Below are 11 point defects in crystals that contain carbon. We calculated their change in volume per atom, distance to the site's neighbours and maximum gap near the Fermi level with PBE, using VASP.

| crystal | crystal structure | defect | change in volume (%) | mean distance to neighbours (Å) | max. gap near the Fermi level (eV) |
|---|---|---|---|---|---|
| Si5SnC6 | Cm | P-doped, cell of 24 atoms | 5.1 | 2.25 | 1.667 |
| Si3GeC4 | P-43m | Sb-doped, cell of 32 atoms | 1.8 | 2.10 | 1.604 |
| MgC2 | I4/mmm | N-doped, cell of 24 atoms | -2.6 | 1.20 | 1.586 |
| Si7SnC8 | Pm | 6.25% N | -0.6 | 1.93 | 1.450 |
| SiC | zinc blende | 3.7% P | 2.1 | 2.15 | 1.244 |
| Al4C3 | R-3m | P-doped, cell of 28 atoms | 5.0 | 2.29 | 1.124 |
| Al2CS | R3m | N-doped, −2% biaxial strain in the (0001) plane, cell of 28 atoms | -0.8 | 1.97 | 1.012 |
| HfSiC2 | R3m | Y-doped, +2.25% biaxial strain in the (0001) plane, cell of 28 atoms | 0.9 | 2.31 | 0.964 |
| TiSiC2 | P6_3mc | N-doped, cell of 32 atoms | -0.5 | 1.94 | 0.883 |
| Si3Sn2C5 | P3m1 | N-doped, cell of 30 atoms | -0.2 | 2.00 | 0.854 |
| CsY2AsC | P4mm | 12.5% Ca, +1% biaxial strain in the (001) plane | 0.0 | 2.59 | 0.498 |

The distance to the site's neighbours spans from 1.20 Å for N-doped MgC2 to 2.59 Å for CsY2AsC with 12.5% Ca. Crystals with a larger distance to the site's neighbours tend to have a larger change in volume per atom as well. Take CsY2AsC with 12.5% Ca and P-doped Si5SnC6. The distance to the site's neighbours of CsY2AsC with 12.5% Ca is larger (2.59 Å vs. 2.25 Å), but its change in volume per atom is smaller (0.0 % vs. 5.1 %). This goes against the trend. P-doped Al4C3 and Y-doped HfSiC2 have almost the same distance to the site's neighbours, 2.29 Å and 2.31 Å. Their change in volume per atom differs clearly: 5.0 % for P-doped Al4C3, 0.9 % for Y-doped HfSiC2.